Survey of maximum shift of a host atom and defect formation energy across cobalt vacancies in crystals that contain silicon

Below are 8 cobalt vacancies in crystals that contain silicon. For each, the maximum shift of a host atom and defect formation energy were calculated with PBE, using VASP.

| crystal | crystal structure | defect | max. shift of a host atom (Å) | defect formation energy (eV) |
|---|---|---|---|---|
| FeCo2Si | Heusler | Co vacancy, cell of 31 atoms | 0.131 | 0.71 |
| Co4Si3Ge | R3 | Co vacancy (next to 6 Co, 1 Ge and 6 Si), cell of 31 atoms | 0.122 | 1.38 |
| CoSi | P2_13 | Co vacancy, cell of 31 atoms | 0.093 | 1.45 |
| HfCo2Si2 | I4/mmm | Co vacancy, −1.5% biaxial strain in the (001) plane, cell of 24 atoms | 0.250 | 1.46 |
| TiCoSi | P-62m | Co vacancy, cell of 26 atoms | 0.090 | 2.45 |
| Co2NiSi6 | P-3m1 | Co vacancy, cell of 35 atoms | 0.188 | 2.58 |
| Co3NiSi8 | Pm-3m | Co vacancy, cell of 23 atoms | 0.036 | 2.81 |
| CoNiSi4 | R-3m | Co vacancy, cell of 23 atoms | 0.141 | 2.93 |

For these crystals, the defect formation energy and the maximum shift of a host atom appear to be unrelated. The crystals the Co vacancy in CoSi and the Co vacancy in HfCo2Si2 have almost equal defect formation energy (1.45 eV and 1.46 eV). Yet their maximum shift of a host atom is clearly different (0.093 Å and 0.250 Å). The maximum shift of a host atom spans a range from 0.036 Å for the Co vacancy in Co3NiSi8 to 0.250 Å for the Co vacancy in HfCo2Si2. All defects considered here are neutral. Energies are given for atoms exchanged with the pure elements.